The 14 point defects in crystals that contain niobium considered here were each calculated with SevenNet-l3i5, using SevenNet, and their change in volume per atom and distance to the site's neighbours are collected in the table.

| crystal | crystal structure | defect | change in volume (%) | mean distance to neighbours (Å) |
|---|---|---|---|---|
| NbB2 | P6/mmm | 25% C, +1.2% biaxial strain in the (0001) plane | -2.589 | 1.8090 |
| LiNbO3 | R3c | Ta-doped, cell of 40 atoms | -0.239 | 2.0178 |
| ZrNbO4 | P-4m2 | F-doped, cell of 24 atoms | 0.730 | 2.1460 |
| TiNb3N4 | P-6m2 | Hf-doped, cell of 32 atoms | 0.860 | 2.2380 |
| TaNbO5 | P2/m | P-doped, cell of 28 atoms | 3.219 | 2.2437 |
| Nb3W2C2N3 | P3m1 | 25% B | 0.862 | 2.3138 |
| TaNb6N7 | P-6m2 | 4.76% F | 0.327 | 2.3215 |
| TaNbN2 | P-3m1 | 5.56% S | 2.046 | 2.4035 |
| Ta3Nb2VAs3P3 | C2 | 16.7% Ge | -0.007 | 2.6081 |
| NbCoPb | Imm2 | 12.5% Fe, +3% biaxial strain in the (110) plane | -0.009 | 2.6102 |
| TaNbCoRu5 | Immm | V-doped, cell of 32 atoms | -1.043 | 2.6777 |
| NbPt2Si3 | Pmc2_1 | Ti-doped, cell of 24 atoms | -0.240 | 2.7395 |
| Nb | bcc | Cr-doped, cell of 32 atoms | -0.697 | 2.8066 |
| Ta2NbMo4 | Fmm2 | 25% W | 0.029 | 2.9668 |

Taken across the table, distance to the site's neighbours and change in volume per atom vary without any evident pattern between them. With a change in volume per atom of 3.219 %, P-doped TaNbO5 stands at the top of the set. NbB2 with 25% C stands at the bottom, with -2.589 %. Averaged over the 3 crystals that contain oxygen, the change in volume per atom is 1.237 %. The remaining crystals average -0.042 %.